**Calculated density of states near the Fermi level, mean nearest-neighbour distance and lattice parameter c for crystals of space group Pmc2_1 that contain germanium**

Below you will find density of states near the Fermi level, mean nearest-neighbour distance and lattice parameter c of 6 crystals of space group Pmc2_1 that contain germanium. The numbers come from optB88-vdW calculations run in VASP 6.6.1.

\begin{tabular}{lrrr}
\hline
crystal & DOS within 0.2 eV of the Fermi level (states/eV per atom) & mean nearest-neighbour distance (Å) & c (Å) \\
\hline
TiPtGe2 & 0.6 & 2.58 & 6.13 \\
PdPtGe2 & 0.3 & 2.52 & 5.86 \\
PdRuGe2 & 0.2 & 2.50 & 5.89 \\
PdIrGe2 & 0.2 & 2.50 & 5.64 \\
NiPtGe2 & 0.3 & 2.43 & 5.60 \\
CoNiGe2 & 0.4 & 2.34 & 5.29 \\
\hline
\end{tabular}

TiPtGe2 comes out on top for lattice parameter c with 6.13 Å, while CoNiGe2 sits at the bottom with 5.29 Å. Sorting by mean nearest-neighbour distance mostly sorts by lattice parameter c as well: crystals with a larger mean nearest-neighbour distance generally show a larger lattice parameter c.

The trend breaks for PdPtGe2 and PdRuGe2. With 2.52 Å against 2.50 Å, the mean nearest-neighbour distance of PdPtGe2 is larger, while its lattice parameter c of 5.86 Å is smaller than the 5.89 Å of PdRuGe2. Crystals that contain platinum (3 of them) average 5.86 Å in lattice parameter c, compared with 5.61 Å for the remainder.